### Formation energy and mean nearest-neighbour distance of crystals that contain oxygen

Listed are 8 crystals that contain oxygen with their formation energy and mean nearest-neighbour distance, as calculated with MACE-MPA-0 in MACE 0.3.16. Mean atomic masses are taken from the formulas, not from the calculations.

| crystal | mean atomic mass (u) | formation energy (eV/atom) | mean nearest-neighbour distance (Å) |
|---|---|---|---|
| LaSbSe2O (P4/nmm) | 86.9 | -1.76 | 2.564 |
| Zn2CdTe2O (Cm) | 85.7 | -0.65 | 2.281 |
| Ba3Hf2TaO9 (P4/mmm) | 72.9 | -3.36 | 2.255 |
| TaSn2BiO6 (P4/mmm) | 72.3 | -1.58 | 2.232 |
| Zr3SiO8 (Pmmm) | 35.8 | -2.98 | 2.070 |
| SrSiO3 (cubic perovskite) | 32.7 | -2.87 | 1.999 |
| SiGe3O8 (Pmm2) | 31.2 | -2.02 | 1.844 |
| SiGeN2O (P2_1) | 28.9 | -1.19 | 1.706 |

The largest mean nearest-neighbour distance is found for LaSbSe2O and the smallest mean nearest-neighbour distance for SiGeN2O, at 2.564 Å and 1.706 Å. Ordered by mean atomic mass, the crystals fall in exactly the same sequence as ordered by mean nearest-neighbour distance, without exception.